Lattice parameter c and Young's modulus of crystals of space group P31m that contain tin

The table below lists the lattice parameter c and Young's modulus of 7 crystals of space group P31m that contain tin, all calculated with PBEsol in the unnamed code.

\begin{tabular}{lrr}
\hline
crystal & c (Å) & Young's modulus (GPa) \\
\hline
Si3Ge6SnPb2 & 6.890 & 79 \\
SiGe6Sn5 & 6.980 & 84 \\
Si2GeSn & 6.699 & 112 \\
Si9GeSn2 & 6.561 & 117 \\
Si9Ge2Sn & 6.466 & 134 \\
Si2SnC & 6.091 & 172 \\
SiSn5C6 & 5.683 & 245 \\
\hline
\end{tabular}

- Of the crystals in the table, SiGe6Sn5 has the largest lattice parameter c, at 6.980 Å, and SiSn5C6 has the smallest lattice parameter c, at 5.683 Å.
- The lattice parameter c and the Young's modulus mostly move in opposite directions here.
- Not every pair fits. SiGe6Sn5 has a lattice parameter c of 6.980 Å and Si3Ge6SnPb2 one of 6.890 Å, so the lattice parameter c of SiGe6Sn5 is larger, but the Young's modulus of SiGe6Sn5 is higher: 84 GPa, compared with 79 GPa for Si3Ge6SnPb2.